# Calculated change in volume per atom and distance to the site's neighbours of point defects in crystals that contain germanium

Using tblite 0.8.0 with GFN1-xTB, change in volume per atom and distance to the site's neighbours were computed for 14 point defects in crystals that contain germanium, and these values make up the table below.

```
crystal,crystal structure,defect,change in volume (%),mean distance to neighbours (Å)
SiGe4Sn3,P-43m,12.5% P,-9.8,2.53
SiGe7,P-43m,"C-doped, cell of 64 atoms",-1.5,2.18
Si4Ge7Sn,Cm,8.33% P,-0.4,2.50
Si3Ge2,C2/m,8.33% B,-4.7,2.15
Si4Ge5Sn,Cm,"As-doped, cell of 30 atoms",-0.8,2.52
Ge3Sn,Pmn2_1,16.7% B,-12.2,2.18
GeSn,P3m1,"25% In, +1% biaxial strain in the (0001) plane",0.2,2.75
SiGe2,P3m1,"6.25% As, +4.5% biaxial strain in the (0001) plane",-1.5,2.56
Si2Ge3Sn,I-4m2,6.67% C,-4.8,2.04
SiGe,P-6m2,"Sb-doped, cell of 32 atoms",0.7,2.64
Ge4Sn,I-4m2,6.25% Sb,0.3,2.81
SiGe6Sn,P3m1,"P-doped, cell of 32 atoms",-0.2,2.53
Ge5Sn7,Pmm2,10% As,-0.2,2.60
Si3Ge3Sn2,P3m1,12.5% In,-0.7,2.67
```

Of all entries, Ge4Sn with 6.25% Sb shows the largest distance to the site's neighbours (2.81 Å), while Si2Ge3Sn with 6.67% C shows the smallest (2.04 Å). If the rows are compared pairwise, the one with the larger change in volume per atom usually also has the larger distance to the site's neighbours. Against the tendency, C-doped SiGe7 combines a larger change in volume per atom than SiGe4Sn3 with 12.5% P (−1.5 % against −9.8 %) with a distance to the site's neighbours that is smaller (2.18 Å against 2.53 Å).